Below are 16 crystals of space group Pm that contain antimony with their lattice parameter b, volume per atom and density, calculated with PBEsol using SIESTA. The mean atomic mass is set by the formula alone, not by the calculations.

```
crystal      b (Å)  volume per atom (Å³)  density (g/cm³)  mean atomic mass (u)
Al2InSbN4     3.32                 13.72             5.24                  43.3
GaSbAsN       3.22                 19.48             5.98                  70.1
CdFeSb2S2     3.69                 20.45             6.44                  79.3
CdCoSb2S2     3.75                 20.56             6.45                  79.8
In6SbAsP4     4.28                 27.77             5.03                  84.1
Si5GeSb8      4.34                 32.26             4.36                  84.8
Ga2In2SbAs3   4.25                 27.27             5.45                  89.5
InNiCuSb      4.00                 16.98             8.77                  89.7
GaIn5SbAs4P   4.30                 28.30             5.36                  91.4
SiGe5Sb8      4.06                 30.48             5.31                  97.5
Ga2In2Sb3As   4.42                 30.49             5.51                 101.2
AlIn2Sb3      4.55                 33.13             5.20                 103.7
Ni3Sn2BiSb    4.08                 18.59             9.50                 106.3
AlGaIn4Sb6    4.54                 33.13             5.37                 107.2
Zr4GeSb7      3.96                 23.13             7.72                 107.5
GaIn2Sb3      4.54                 33.09             5.56                 110.8
```

The lattice parameter b mostly goes up with the volume per atom. Compare CdFeSb2S2 and InNiCuSb. The volume per atom is 20.45 Å³ for CdFeSb2S2 and 16.98 Å³ for InNiCuSb, so CdFeSb2S2 has the larger volume per atom. Still, its lattice parameter b of 3.69 Å is smaller than the 4.00 Å of InNiCuSb. By lattice parameter b, AlIn2Sb3 comes out on top with 4.55 Å and GaSbAsN at the bottom with 3.22 Å.